Listed below are the Poisson's ratio and longitudinal speed of sound of 11 crystals of two elements, as obtained from calculations at the AM05 level with SIESTA. It should be added that the mean atomic mass follows from the formula alone and is not an outcome of the calculations.

| crystal | Poisson's ratio | mean atomic mass (u) | longitudinal speed of sound (km/s) |
|---|---|---|---|
| NaHg3 (Cu3Au type) | 0.3614 | 156 | 2.82 |
| NiSb (NiAs type) | 0.3103 | 90 | 4.79 |
| AlNi (CsCl type) | 0.3017 | 43 | 6.81 |
| YS (rock salt) | 0.2974 | 60 | 5.79 |
| FeCo (CsCl type) | 0.2963 | 57 | 6.52 |
| KI (rock salt) | 0.2659 | 83 | 2.43 |
| YSb (rock salt) | 0.2596 | 105 | 4.42 |
| MoN2 (P6_3/mmc) | 0.2424 | 41 | 9.33 |
| GaP (zinc blende) | 0.2328 | 50 | 6.16 |
| TiC (rock salt) | 0.2104 | 30 | 10.30 |
| SiO2 (rutile) | 0.2101 | 20 | 11.53 |

The highest Poisson's ratio in the table belongs to NaHg3, with 0.3614. At the other end of the range lies SiO2, with 0.2101. In the majority of cases, the crystals of higher mean atomic mass are also those of higher Poisson's ratio. An exception is YSb. Its mean atomic mass (105 u) is higher than that of AlNi (43 u), yet its Poisson's ratio, 0.2596, is lower than the 0.3017 of AlNi.